The table below gives the formation energy and volume per atom of 11 crystals that contain thallium. I calculated all values with PBEsol in VASP.

| crystal | formation energy (eV/atom) | volume per atom (Å³) |
|---|---|---|
| Y2TlP3 (P-6m2) | −0.78 | 22.64 |
| InTlN2 (P3m1) | 0.39 | 16.43 |
| Mg2InTlI8 (Cmmm) | −0.88 | 38.20 |
| KTlO2 (R-3m) | −1.13 | 15.63 |
| Ga2Tl2Te3Se (Cmcm) | −0.37 | 28.52 |
| RbTlO (P4/nmm) | −0.83 | 30.94 |
| GaTlCu2S4 (I-4) | −0.42 | 19.97 |
| Tl2Ru (Fddd) | 0.53 | 20.27 |
| Rb2LuTlCl6 (P4/mmm) | −1.78 | 34.65 |
| AlTlSb2 (P-4m2) | 0.05 | 32.79 |
| In3TlBi2Sb2 (Cm) | 0.05 | 36.82 |

The formation energy does not follow the volume per atom in any evident way here.